Calculations with SevenNet-0 in SevenNet give the Young's modulus, bulk modulus and lattice parameter c for the 9 crystals of space group P-1 that contain germanium in the table below.

| crystal | Young's modulus (GPa) | bulk modulus (GPa) | c (Å) |
|---|---|---|---|
| HfSiGePbO8 | 233.5 | 192 | 5.59 |
| Si2GeSnO8 | 327.5 | 225 | 5.24 |
| SrGe2O5 | 115.7 | 110 | 7.02 |
| ZnGe2O5 | 128.0 | 96 | 7.05 |
| SiGe2SnO8 | 299.1 | 213 | 5.35 |
| BaGe2O5 | 108.3 | 71 | 7.14 |
| Hf2SiGeO8 | 271.5 | 211 | 5.45 |
| Ba2Si3Ge | 36.6 | 40 | 7.73 |
| HfSi2GeO8 | 330.6 | 232 | 5.26 |

The lattice parameter c ranges from 5.24 Å for Si2GeSnO8 up to 7.73 Å for Ba2Si3Ge. On the whole, the bulk modulus is lower where the lattice parameter c is larger, although this is a tendency and not a strict rule.

HfSi2GeO8 and Si2GeSnO8 go against this. Although HfSi2GeO8 has the larger lattice parameter c of the two (5.26 Å and 5.24 Å), its bulk modulus of 232 GPa is higher than the 225 GPa of Si2GeSnO8. Splitting the table in two, we find a mean lattice parameter c of 5.77 Å for the 6 crystals that contain silicon and of 7.07 Å for the rest.